Volume per atom and density of states near the Fermi level for a set of crystals that contain titanium

The table lists 8 crystals that contain titanium. For each one it gives the volume per atom and density of states near the Fermi level. All values were calculated with PBE in GPAW 26.7.0.

```
crystal,structure,volume per atom (Å³),DOS within 0.2 eV of the Fermi level (states/eV per atom)
Hf2TiC2N,I4mm,11.7,0.2
Ti2GeC,P6_3/mmc,13.4,0.4
TiNb3Co4,P4/mmm,14.3,0.9
HfTiSiC,R3m,14.5,0.4
TiCdNiCu,P4mm,15.1,0.5
TiAl2Mo,Pmmm,15.7,0.6
TiAl2,Fddd,16.7,1.2
HfTi2PbS6,P4/mmm,20.2,0.6
```

Sort the crystals by density of states near the Fermi level, and the volume per atom mostly climbs along with it. Not every crystal fits. TiNb3Co4 has a higher density of states near the Fermi level than TiCdNiCu, 0.9 states/eV per atom against 0.5 states/eV per atom. Yet its volume per atom is smaller, 14.3 Å³ against 15.1 Å³. The volume per atom ranges from 11.7 Å³ for Hf2TiC2N up to 20.2 Å³ for HfTi2PbS6. Group the crystals by whether they contain carbon. The 3 that do have a mean volume per atom of 13.2 Å³. The others have 16.4 Å³. PBE tends to overestimate volumes slightly. The densities it gives are slightly low for the same reason.